**Computed density of states near the Fermi level and work function for films that contain copper**

For 7 films that contain copper, we calculated the density of states near the Fermi level and work function with PBE, using GPAW with local orbitals, and the results are collected in the table below. Before these calculations, the structures had been relaxed with PBEsol.

```json
[
  {"crystal": "AlCuPtIr(110)", "crystal structure": "–", "film": "8 Å, Pt at the surface", "DOS within 0.2 eV of the Fermi level (states/eV per atom)": 0.617, "work function (eV)": 5.148},
  {"crystal": "Zr3Cu2Rh(100)", "crystal structure": "Cmmm", "film": "9.1 Å", "DOS within 0.2 eV of the Fermi level (states/eV per atom)": 1.157, "work function (eV)": 3.712},
  {"crystal": "AlCu(110)", "crystal structure": "P4/mmm", "film": "15.8 Å", "DOS within 0.2 eV of the Fermi level (states/eV per atom)": 0.301, "work function (eV)": 4.459},
  {"crystal": "Cu2GeSe3(100)", "crystal structure": "Imm2", "film": "6.0 Å", "DOS within 0.2 eV of the Fermi level (states/eV per atom)": 0.416, "work function (eV)": 4.792},
  {"crystal": "TiAlCuIr(110)", "crystal structure": "–", "film": "8 Å, Ti at the surface", "DOS within 0.2 eV of the Fermi level (states/eV per atom)": 0.645, "work function (eV)": 4.199},
  {"crystal": "ScInCu2(110)", "crystal structure": "Heusler", "film": "4.5 Å", "DOS within 0.2 eV of the Fermi level (states/eV per atom)": 0.697, "work function (eV)": 3.927},
  {"crystal": "Mn3CuAs2(100)", "crystal structure": "–", "film": "7 Å, Cu at the surface", "DOS within 0.2 eV of the Fermi level (states/eV per atom)": 0.660, "work function (eV)": 4.265}
]
```

In general, the density of states near the Fermi level is lower where the work function is larger, although the trend is not strict. Compare AlCuPtIr(110) with AlCu(110). The work function is larger for AlCuPtIr(110) (5.148 eV against 4.459 eV), but the density of states near the Fermi level of AlCuPtIr(110) is higher (0.617 states/eV per atom against 0.301 states/eV per atom). The density of states near the Fermi level ranges from 0.301 states/eV per atom for AlCu(110) up to 1.157 states/eV per atom for Zr3Cu2Rh(100).